**Table of formation energy, maximum zone-centre phonon frequency without LO shift and lattice parameter a for crystals of space group I-4m2 that contain tellurium**

Listed here are 8 crystals of space group I-4m2 that contain tellurium with their formation energy, maximum zone-centre phonon frequency without LO shift and lattice parameter a. The values were calculated with LDA, using CP2K.

```
crystal	formation energy (eV/atom)	max. phonon at Γ, no LO shift (cm⁻¹)	a (Å)
Zn5TeSe2S2	-0.7059	313	3.950
Sc2TeSe2	-1.3505	302	4.038
Sc2GeTe4	-0.8529	223	5.785
Hg5TeSe4	-0.1822	174	4.382
Ga2GeTe4	-0.0557	164	5.731
GeBiSbTe4	0.0152	111	6.066
SnBiSbTe4	-0.0466	110	6.150
GeBi2Te4	-0.0010	107	6.118
```

As a rule, though not without exceptions, the crystals whose maximum zone-centre phonon frequency without LO shift is higher have the lower formation energy. One exception is Zn5TeSe2S2: its maximum zone-centre phonon frequency without LO shift of 313 cm⁻¹ is higher than the 302 cm⁻¹ of Sc2TeSe2, but its formation energy, −0.7059 eV/atom, is higher than that of Sc2TeSe2, −1.3505 eV/atom.